The calculations cover 13 crystals that contain phosphorus. They were run with PBEsol in the unnamed plane-wave code. The table collects the resulting Young's modulus and density.

```
crystal,structure,Young's modulus (GPa),density (g/cm³)
AlGa3Bi3P,Pmm2,62.1,6.521
NaZnP,P4/nmm,71.5,3.603
Cd2Sn2AsP3,C2,74.2,5.083
Ga6Sb5P,Pmm2,80.6,5.426
GaIn3As2P2,Amm2,81.3,5.126
Zn2Ge2Sb3P,C2,82.2,5.429
ZnGeSbP,I2_12_12_1,89.2,5.112
Al3GaIn2P6,P31m,103.7,3.576
Al2In4P3N3,Cm,112.0,4.979
Al4GaP5,I-4,119.2,2.707
LuPt4P2,P4_2/mnm,136.3,15.284
Nb2As3P,Cm,240.5,7.088
RuP2,Pnnm,358.1,6.317
```

Of all crystals in the table, LuPt4P2 has the highest density, at 15.284 g/cm³. The lowest density belongs to Al4GaP5, at 2.707 g/cm³. The density does not follow the Young's modulus in any clear way. Neither rises nor falls with the other.